Crystals of four elements: mean nearest-neighbour distance, formation energy and density

We calculated the mean nearest-neighbour distance, formation energy and density of 12 crystals of four elements. The method was LDA, and the program was GPAW 26.7.0. The mean atomic mass is derived from the formula of each crystal. It is not an output of the calculations.

```
crystal,structure,mean nearest-neighbour distance (Å),formation energy (eV/atom),mean atomic mass (u),density (g/cm³)
Sn2PbSe2S,P3m1,2.9096,-0.49,105.8,7.0
Sn2Pb2SeS3,Fmm2,2.8258,-0.54,103.4,6.9
GaSbTeSe2,R3m,2.7084,-0.23,95.4,6.5
GaInAg2Te4,I-4,2.6558,-0.22,113.8,6.3
InAgAsI,R3m,2.5794,-0.27,106.1,5.9
GaGeBiS4,I-4m2,2.5506,-0.34,68.5,5.5
TiNbMn2Fe2,Cmc2_1,2.4034,-0.32,60.4,8.4
NbSnPb2O6,P4/mmm,2.1578,-1.99,72.2,9.2
BaZr2PbO6,Cm,2.1288,-3.24,62.3,7.3
Sr2TiSnO6,Pmm2,2.0818,-3.05,43.8,5.9
CsRbW4O12,F-43m,2.0504,-2.52,63.7,7.2
Be2SiSnN4,Ama2,1.7692,-0.95,27.6,4.9
```

There is a tendency for mean atomic mass and mean nearest-neighbour distance to move in the same direction. Crystals with a higher mean atomic mass mostly show a larger mean nearest-neighbour distance. The trend does not hold for GaInAg2Te4 and Sn2PbSe2S. GaInAg2Te4 has a higher mean atomic mass than Sn2PbSe2S (113.8 u and 105.8 u). Its mean nearest-neighbour distance of 2.6558 Å is still smaller than the 2.9096 Å of Sn2PbSe2S. Of all crystals listed, Sn2PbSe2S has the largest mean nearest-neighbour distance (2.9096 Å). Be2SiSnN4 has the smallest mean nearest-neighbour distance (1.7692 Å). LDA usually gives volumes slightly smaller than measured ones. The densities are therefore slightly too high.